Worked example with crystals of space group Fd-3m: minimum direct gaps

In this example, GPAW 26.7.0 and HSE06@PBE were used to calculate the minimum direct gaps for 10 crystals of space group Fd-3m, and the results are collected in the table below. As a preparation step, all crystal structures were relaxed with PBE. The mean atomic mass in the table is not a calculated result. It follows directly from the chemical formula.

```
crystal,mean atomic mass (u),minimum direct gap (eV)
CsAlO2,47.97,5.952
RbAlO2,36.11,4.982
Si3N4,20.04,4.690
KAlO2,24.52,4.512
SnO2,50.24,3.234
NaAlO2,20.49,2.891
In2Ge2O7,44.26,2.733
Ba2Ta2O7,68.05,2.675
Ga2Ge2O7,36.06,2.287
Zr3N4,47.10,1.983
```

Within this table, knowing the minimum direct gap of a crystal does not help to predict its mean atomic mass in any clear way. Looking down the column, CsAlO2 has the largest minimum direct gap in the table (5.952 eV), while Zr3N4 has the smallest (1.983 eV).